For 20 crystals of space group Amm2, we calculated the band gap and volume per atom with vdW-DF-cx in SIESTA, and the results are listed in the table.

```
crystal       band gap (eV)  volume per atom (Å³)
Cs2Y2Hg2Se5S          1.600                  29.7
NbSe2F                0.000                  26.9
Ga2In2SbP3            0.000                  25.5
Ga2In2AsP3            0.495                  24.1
NbS2F                 0.000                  24.0
HgPbS2                0.000                  24.0
Li4Si2PN3             0.505                  17.2
Li4SiPCN3             1.153                  16.9
NiAgPdSn              0.000                  15.8
Ni3Au3Sn2             0.000                  15.8
Ni3Ag3Sn2             0.000                  15.5
TiTaAl3Co             0.000                  14.8
CrMoO6                1.364                  13.7
MgZn2CdO4             0.791                  13.7
Ni5AuSn2              0.000                  13.6
CrWO6                 0.984                  13.4
Ti2AlCo2Ir            0.000                  13.3
Ni3Cu3Sn2             0.000                  13.2
TiPN3                 0.513                  12.9
AlGaB2N4              3.085                   8.3
```

The volume per atom runs from 8.3 Å³ for AlGaB2N4 up to 29.7 Å³ for Cs2Y2Hg2Se5S. If you look for a link between band gap and volume per atom in these data, you will not find a clear one. The series Ni3Cu3Sn2 13.2 Å³, Ni3Ag3Sn2 15.5 Å³, Ni3Au3Sn2 15.8 Å³ swaps one element for its heavier neighbour in the same group, and the volume per atom rises throughout.